Table entries give the c-axis Drude plasma energy and product of resistivity and mean free path for 9 crystals that contain calcium. These values come from PBEsol calculations carried out in VASP 6.6.1.

| crystal | structure | c-axis Drude plasma energy (eV) | resistivity × mean free path (×10⁻¹⁶ Ω m²) |
|---|---|---|---|
| CaNi2As2 | I4/mmm | 5.8 | 12.011 |
| CaCo2As2 | I4/mmm | 4.5 | 13.900 |
| Sr2CaHg3 | P-3m1 | 4.9 | 14.259 |
| CaFe2Sb2 | I4/mmm | 3.6 | 14.919 |
| CaAg2Ge2 | I4/mmm | 6.4 | 15.019 |
| CaRh2P2 | I4/mmm | 3.9 | 20.032 |
| CaSi2 | I4_1/amd | 3.2 | 21.618 |
| CaAl2Si2 | P-3m1 | 1.8 | 49.762 |
| CaGe2 | R-3m | 2.7 | 52.429 |

Crystals with a higher c-axis Drude plasma energy tend to have a smaller product of resistivity and mean free path. CaAg2Ge2 and CaCo2As2 run against this tendency. CaAg2Ge2 has the higher c-axis Drude plasma energy (6.4 eV against 4.5 eV), yet its product of resistivity and mean free path is larger (15.019 ×10⁻¹⁶ Ω m² against 13.900 ×10⁻¹⁶ Ω m²). The c-axis Drude plasma energy ranges from 1.8 eV for CaAl2Si2 to 6.4 eV for CaAg2Ge2.